The following table gives calculated substitution energy, maximum gap near the Fermi level and distance to the site's neighbours for 13 point defects in crystals that contain bismuth. The calculations used PBEsol and were carried out in the unnamed code.

```
crystal,crystal structure,defect,substitution energy (eV),max. gap near the Fermi level (eV),mean distance to neighbours (Å)
Pt2Bi2O7,Fd-3m,"Ga-doped, cell of 44 atoms",-3.12,0.737,2.019
Bi4Sb2Te9,–,"Ti-doped, sheet, cell of 30 atoms",-0.93,0.566,2.826
Al4Bi2O9,Pbam,"Sb-doped, cell of 30 atoms",-0.20,2.639,2.116
Ca2NbBiO6,Amm2,"Sr-doped, cell of 40 atoms",0.00,3.128,2.489
In2Bi2Sb2Te9,–,"Cd-doped, sheet, cell of 30 atoms",0.39,0.355,3.037
YBi2BrO4,P4/mmm,"I-doped, cell of 32 atoms",0.51,1.232,3.673
BiSb3Te6,–,"P-doped, sheet, cell of 30 atoms",0.86,0.314,2.514
Bi2SeO2,I4/mmm,"Fe-doped, cell of 25 atoms",1.53,0.256,1.974
BiFeO3,R3c,"Cl-doped, cell of 30 atoms",2.05,0.779,2.678
InBiO3,R3c,"Tl-doped, cell of 40 atoms",2.38,2.484,2.273
TiBi2O5,Cmc2_1,"S-doped, cell of 32 atoms",2.63,2.485,2.226
ScBiSb2Se6,–,"Cd-doped, sheet, cell of 40 atoms",3.62,0.801,3.080
La2TiBiO6,R3,"Sn-doped, cell of 40 atoms",4.58,1.552,2.043
```

The maximum gap near the Fermi level spans a range from 0.256 eV for Fe-doped Bi2SeO2 up to 3.128 eV for Sr-doped Ca2NbBiO6. Knowing the substitution energy of a crystal in this set does not tell you much about its maximum gap near the Fermi level. The 3 crystals that contain tellurium have a mean maximum gap near the Fermi level of 0.412 eV. The others average 1.609 eV.